# Calculated maximum shift of a host atom and gap between filled and empty levels for a set of point defects in crystals that contain titanium

Gathered in the table are 15 point defects in crystals that contain titanium, together with their maximum shift of a host atom and gap between filled and empty levels as calculated with the unnamed plane-wave code using PBEsol.

| crystal | crystal structure | defect | max. shift of a host atom (Å) | gap between filled and empty levels (eV) |
|---|---|---|---|---|
| Ba2HfTiO6 | Fm-3m | Hf-on-Ti antisite, cell of 40 atoms | 0.06 | 2.6 |
| TiPBr | – | P-on-Ti antisite, sheet, cell of 36 atoms | 0.14 | 0.0 |
| ZrHfTi2O8 | Cm | O vacancy (site 2 of 8), cell of 35 atoms | 0.15 | 0.1 |
| CaTi2PbO6 | P4mm | Pb-on-Ca antisite, cell of 40 atoms | 0.15 | 1.9 |
| BaSr2Ti3O9 | P-3m1 | Ti vacancy (site 1 of 2), cell of 29 atoms | 0.17 | 0.0 |
| HfTiO4 | C2/m | O vacancy (site 2 of 4), cell of 35 atoms | 0.17 | 0.6 |
| ZrHf2TiO8 | Pm | O vacancy (next to 1 Ti), cell of 23 atoms | 0.18 | 0.5 |
| Zr2HfTiO8 | I-42m | O vacancy (4-fold site), cell of 23 atoms | 0.18 | 0.6 |
| BaSrTi2O6 | Cm | Ti vacancy (site 1 of 2), cell of 29 atoms | 0.18 | 0.0 |
| Sc2TiSiO7 | Cm | O vacancy (site 4 of 5), cell of 32 atoms | 0.22 | 1.1 |
| HfTiTe4 | – | Hf vacancy, sheet, cell of 35 atoms | 0.23 | 0.0 |
| ZrTi2Pb3O9 | Cm | Zr-on-Pb antisite (5-fold site), cell of 30 atoms | 0.63 | 0.0 |
| Ba2ZrTiO6 | Pmm2 | O interstitial, cell of 41 atoms | 0.68 | 2.4 |
| SrTi2PbO6 | Pmm2 | O interstitial, cell of 41 atoms | 0.77 | 1.9 |
| Ti2AlCuO6 | R3 | O vacancy (site 1 of 2), cell of 39 atoms | 0.86 | 0.9 |

The Hf-on-Ti antisite in Ba2HfTiO6 has the smallest maximum shift of a host atom in the table, 0.06 Å, whereas that of the O vacancy in Ti2AlCuO6, 0.86 Å, is the largest. The gaps between filled and empty levels do not follow the maximum shifts of a host atom in any recognisable way across these crystals.